Worked example: the band gap, density and lattice parameter a of crystals of space group P2_1/c that contain silicon

Here we look at 9 crystals of space group P2_1/c that contain silicon. Their band gap, density and lattice parameter a, as listed below, are results of calculations with PBEsol, performed in GPAW. Only the mean atomic mass is not a calculated quantity here, as it follows from the formula.

| crystal | mean atomic mass (u) | band gap (eV) | density (g/cm³) | a (Å) |
|---|---|---|---|---|
| Pt2SiGe | 123 | 0.0 | 13.08 | 5.6792 |
| Pd2SiGe | 78 | 0.0 | 8.56 | 6.9004 |
| HfSiO4 | 45 | 3.0 | 7.45 | 5.3233 |
| HfTiSi2 | 71 | 0.0 | 7.45 | 7.3713 |
| Cd2SiGeO6 | 42 | 1.8 | 7.15 | 5.1497 |
| SnSiO4 | 35 | 2.1 | 5.92 | 5.2826 |
| TiSiGe | 50 | 0.0 | 5.61 | 6.0130 |
| Ti2SiGe | 49 | 0.0 | 5.41 | 7.3608 |
| Y2Si2O7 | 31 | 5.0 | 4.07 | 4.7198 |

The lattice parameter a ranges from 4.7198 Å for Y2Si2O7 to 7.3713 Å for HfTiSi2. In most cases, a crystal whose lattice parameter a is larger has a band gap that is smaller.

The trend does not hold for HfSiO4 and Cd2SiGeO6. Although the lattice parameter a of HfSiO4 is larger (5.3233 Å compared with 5.1497 Å), its band gap of 3.0 eV is larger than the 1.8 eV of Cd2SiGeO6. Averaged over the 4 crystals that contain oxygen, the lattice parameter a comes to 5.1189 Å, compared with 6.6649 Å for the others.